**Computed maximum zone-centre phonon frequency without LO shift and formation energy for a set of crystals of two elements**

The table lists the maximum zone-centre phonon frequency without LO shift and formation energy of 8 crystals of two elements, which I calculated with TPSS in VASP.

| crystal | max. phonon at Γ, no LO shift (cm⁻¹) | formation energy (eV/atom) |
|---|---|---|
| TiO2 (P4_2/mnm) | 794 | -3.046 |
| TiN (rock salt) | 542 | -1.805 |
| AlAs (zinc blende) | 349 | -0.492 |
| Al2Pt (antifluorite) | 292 | -0.787 |
| NbMo3 (Cu3Au type) | 260 | 0.452 |
| GaAs (zinc blende) | 254 | -0.340 |
| InAs (zinc blende) | 200 | -0.208 |
| Hg2Sn (antifluorite) | 84 | 0.074 |

Of all entries, NbMo3 shows the highest formation energy, at 0.452 eV/atom, while the lowest formation energy belongs to TiO2, at -3.046 eV/atom. Crystals with a higher formation energy mostly have a lower maximum zone-centre phonon frequency without LO shift. This does not hold for NbMo3 and InAs. With 0.452 eV/atom against -0.208 eV/atom, NbMo3 has the higher formation energy, yet its maximum zone-centre phonon frequency without LO shift is higher: 260 cm⁻¹ against 200 cm⁻¹. The series AlAs -0.492 eV/atom, GaAs -0.340 eV/atom, InAs -0.208 eV/atom changes a single element down its group, and the formation energy rises step by step.